# Table of density, mean nearest-neighbour distance and formation energy for crystals that contain carbon

For 10 crystals that contain carbon, the table gives the density, mean nearest-neighbour distance and formation energy as calculated with r2SCAN in VASP 6.6.1. Mean atomic masses are obtained from the formulas alone and are not results of the calculations.

| crystal | mean atomic mass (u) | density (g/cm³) | mean nearest-neighbour distance (Å) | formation energy (eV/atom) |
|---|---|---|---|---|
| Hf8C3N3 (Cm) | 108 | 13.104 | 2.24 | -1.371 |
| NbW2C3 (P6_3/mmc) | 83 | 11.083 | 2.10 | -0.137 |
| Sr3Hf3In2C2 (P-4m2) | 105 | 7.527 | 2.57 | -0.102 |
| LuAl2CNO (R-3m) | 45 | 6.339 | 1.99 | -1.814 |
| In4SeC2S (I-4) | 74 | 5.759 | 2.31 | 0.006 |
| HfSi3C4 (P3m1) | 39 | 5.540 | 1.93 | -0.254 |
| Si5Ge4SnC2 (Cm) | 48 | 4.371 | 2.13 | 0.219 |
| Si5C7 (Cm) | 19 | 3.185 | 1.73 | 0.387 |
| Y2H2C (I-4m2) | 38 | 2.940 | 2.21 | -0.343 |
| KSeCN (Pbcm) | 36 | 2.647 | 1.78 | -0.449 |

In the table, the largest mean nearest-neighbour distance belongs to Sr3Hf3In2C2 (2.57 Å) and the smallest mean nearest-neighbour distance to Si5C7 (1.73 Å). As a tendency, a higher mean atomic mass is found together with a larger mean nearest-neighbour distance. Against this tendency, Y2H2C has a larger mean nearest-neighbour distance than NbW2C3 (2.21 Å and 2.10 Å) and still a lower mean atomic mass (38 u and 83 u). A pair with similar mean nearest-neighbour distance but clearly different mean atomic mass is Hf8C3N3 (2.24 Å, 108 u) and Y2H2C (2.21 Å, 38 u).